Listed below are 9 crystals that contain palladium together with their Poisson's ratio, bulk modulus, shear modulus and mean nearest-neighbour distance. Each value comes from a calculation with optB88-vdW in CP2K.

\begin{tabular}{lrrrrr}
\hline
crystal & structure & Poisson's ratio & bulk modulus (GPa) & shear modulus (GPa) & mean nearest-neighbour distance (Å) \\
\hline
PdTe & zinc blende & 0.489 & 65.3 & 1 & 2.6491 \\
PdTe & rock salt & 0.376 & 89.3 & 24 & 2.8344 \\
TiPdSn & half-Heusler & 0.330 & 114.1 & 44 & 2.7031 \\
ZrPdSn & half-Heusler & 0.301 & 115.0 & 53 & 2.7828 \\
LuPd2Sn & Heusler & 0.375 & 117.1 & 32 & 2.9233 \\
HfPdSn & half-Heusler & 0.302 & 120.1 & 55 & 2.7654 \\
TiPdGe & half-Heusler & 0.341 & 130.8 & 47 & 2.5893 \\
Hf2Pd & I4/mmm & 0.320 & 138.9 & 57 & 2.8869 \\
ScPd3 & Cu3Au type & 0.320 & 153.8 & 63 & 2.8312 \\
\hline
\end{tabular}

- The Poisson's ratio and the shear modulus mostly move in opposite directions. A crystal with a higher Poisson's ratio usually has a lower shear modulus.
- One exception: ScPd3 has a higher Poisson's ratio than ZrPdSn (0.320 against 0.301), while the shear modulus of ScPd3 is higher (63 GPa against 53 GPa).
- The series TiPdSn 0.330, ZrPdSn 0.301, HfPdSn 0.302 replaces one element by the next one down its group. The Poisson's ratio does not change in a single direction along it.